The following table gives 6 silicon-doped crystals together with their gap between filled and empty levels and maximum atomic spin moment, as obtained from HSE06 calculations run in the unnamed code. The structures themselves come from an earlier relaxation with r2SCAN, not from the method used for the properties.

```
crystal      crystal structure                      defect  gap between filled and empty levels (eV)  max. spin moment of an atom (μB)
BaHfN2                  P4/nmm  Si-doped, cell of 32 atoms                                       0.0                              0.34
Al5In2As4P3                R3m  Si-doped, cell of 42 atoms                                       0.1                              0.21
Ba3ZnN2O                P4/mmm  Si-doped, cell of 28 atoms                                       0.0                              0.20
BaO2                    I4/mmm  Si-doped, cell of 24 atoms                                       1.6                              0.18
Al5HO8                  P6_3mc  Si-doped, cell of 28 atoms                                       1.2                              0.16
AlBN2                   Pmc2_1  Si-doped, cell of 64 atoms                                       1.9                              0.07
```

The maximum atomic spin moment runs against the gap between filled and empty levels here. In most pairs of crystals, the one with the larger gap between filled and empty levels has the smaller maximum atomic spin moment. Look at Si-doped Al5In2As4P3 and Si-doped Ba3ZnN2O to see that the rule is not strict: Si-doped Al5In2As4P3 has a larger gap between filled and empty levels (0.1 eV against 0.0 eV), but a larger maximum atomic spin moment (0.21 μB against 0.20 μB). At one end of the range is Si-doped BaHfN2, whose maximum atomic spin moment is largest in the table at 0.34 μB, and at the other end is Si-doped AlBN2, whose maximum atomic spin moment is smallest, at 0.07 μB.